# Density of states near the Fermi level and substitution energy for a set of point defects in crystals that contain tantalum

Calculated density of states near the Fermi level and substitution energy are tabulated for 12 point defects in crystals that contain tantalum. Calculations were done with r2SCAN in GPAW 26.7.0.

| crystal | crystal structure | defect | DOS within 0.4 eV of the Fermi level (states/eV per atom) | substitution energy (eV) |
|---|---|---|---|---|
| TaAl3 | Cmmm | Hf-doped, cell of 36 atoms | 0.445 | -0.308 |
| TaNbC2 | R-3m | P-doped, cell of 28 atoms | 0.331 | 1.585 |
| TiTaWN3 | P3m1 | O-doped, cell of 24 atoms | 0.236 | -0.070 |
| TaB2 | P6/mmm | Ti-doped, cell of 24 atoms | 0.291 | -1.614 |
| TaWMo | I4mm | Nb-doped, cell of 27 atoms | 0.410 | 0.184 |
| HfTa2C3 | Immm | Nb-doped, cell of 30 atoms | 0.261 | 0.081 |
| Ta2GaC | P6_3/mmc | Sn-doped, cell of 32 atoms | 0.351 | 0.837 |
| TaSi2 | P6_422 | Hf-doped, cell of 27 atoms | 0.267 | -0.094 |
| Hf2Ta2CN3 | P-6m2 | Mo-doped, cell of 32 atoms | 0.294 | 2.562 |
| TiTaC2 | P4/mmm | Hf-doped, cell of 32 atoms | 0.278 | 0.110 |
| TaNbN | P31m | F-doped, cell of 27 atoms | 0.441 | 2.530 |
| TaMoN | P4/nmm | C-doped, cell of 24 atoms | 0.257 | 1.011 |

The substitution energy and the density of states near the Fermi level appear unrelated here. Mo-doped Hf2Ta2CN3 and F-doped TaNbN have nearly the same substitution energy (2.562 eV and 2.530 eV), but their density of states near the Fermi level differs clearly: 0.294 states/eV per atom against 0.441 states/eV per atom. Neutral defects are considered. Energies are given for atoms exchanged with the pure elements.